For 14 crystals that contain silicon, the table gives the elastic constant C11, Debye temperature and density. The calculations used PET-MAD-S 1.6 as implemented in UPET.

| crystal | structure | C11 (GPa) | elastic Debye temperature (K) | density (g/cm³) |
|---|---|---|---|---|
| RuSi | CsCl type | 436.47 | 551.9 | 8.666 |
| TiSi2C3 | P6_3mc | 401.20 | 875.8 | 3.453 |
| Hf5SiN8 | R-3m | 399.45 | 443.8 | 9.946 |
| WSi2 | I4/mmm | 379.76 | 581.8 | 9.963 |
| HfMoSiC | R3m | 301.06 | 432.6 | 9.268 |
| Zr3Si3N8 | R3 | 281.22 | 619.2 | 4.762 |
| HfSiC2 | P6_3mc | 280.03 | 440.0 | 7.301 |
| Si7C3 | R3m | 210.54 | 739.4 | 2.876 |
| Si2Ge2SnC | P3m1 | 166.96 | 416.9 | 4.727 |
| Si3Ge | P3m1 | 160.75 | 495.4 | 3.135 |
| Si9Ge5 | R3m | 156.08 | 455.1 | 3.474 |
| Si2GeSn2 | R3m | 102.45 | 283.9 | 4.597 |
| ZnSiBi2 | R3m | 74.98 | 179.5 | 6.851 |
| ZnSiBi2 | P3m1 | 72.38 | 175.7 | 6.828 |

The elastic constant C11 and the Debye temperature tend to rise together. Hf5SiN8 and Si7C3 go against this tendency. The elastic constant C11 of Hf5SiN8 is higher (399.45 GPa against 210.54 GPa), yet its Debye temperature is lower (443.8 K against 739.4 K). A second deviation occurs for HfMoSiC and Si3Ge. Although the elastic constant C11 of HfMoSiC is higher (301.06 GPa against 160.75 GPa), its Debye temperature is lower (432.6 K against 495.4 K).